## Calculated surface energy, mean nearest-neighbour distance, density of states near the Fermi level and work function of films that contain titanium

Calculations with LDA in the unnamed code gave the surface energy, mean nearest-neighbour distance, density of states near the Fermi level and work function of 7 films that contain titanium, which are listed in the table.

| crystal | crystal structure | film | surface energy (J/m²) | mean nearest-neighbour distance (Å) | DOS within 0.2 eV of the Fermi level (states/eV per atom) | work function (eV) |
|---|---|---|---|---|---|---|
| TiW(100) | Cmmm | 9.4 Å | 3.1 | 2.6197 | 1.4 | 4.074 |
| TiGe2(100) | Fddd | 4.9 Å | 1.3 | 2.3937 | 0.5 | 4.877 |
| TiFe2(10-10) | P6_3/mmc | 11.9 Å | 3.2 | 2.3793 | 1.3 | 4.355 |
| TiS(10-10) | NiAs type | 11.0 Å | 1.5 | 2.3776 | 0.8 | 4.255 |
| Ti2CoCu(010) | P2_1/m | 4.5 Å | 2.5 | 2.3462 | 1.3 | 4.003 |
| Ti2O3(0001) | R-3c | 6.9 Å | 2.1 | 1.8908 | 1.2 | 3.397 |
| TiVO4(010) | Cmmm | 12.9 Å | 0.6 | 1.8486 | 0.4 | 5.448 |

A higher surface energy tended to go with a higher density of states near the Fermi level. Against this, TiFe2(10-10) had a higher surface energy than TiW(100) (3.2 J/m² and 3.1 J/m²), while its density of states near the Fermi level was lower (1.3 states/eV per atom and 1.4 states/eV per atom). The density of states near the Fermi level was highest for TiW(100), with 1.4 states/eV per atom, and lowest for TiVO4(010), with 0.4 states/eV per atom.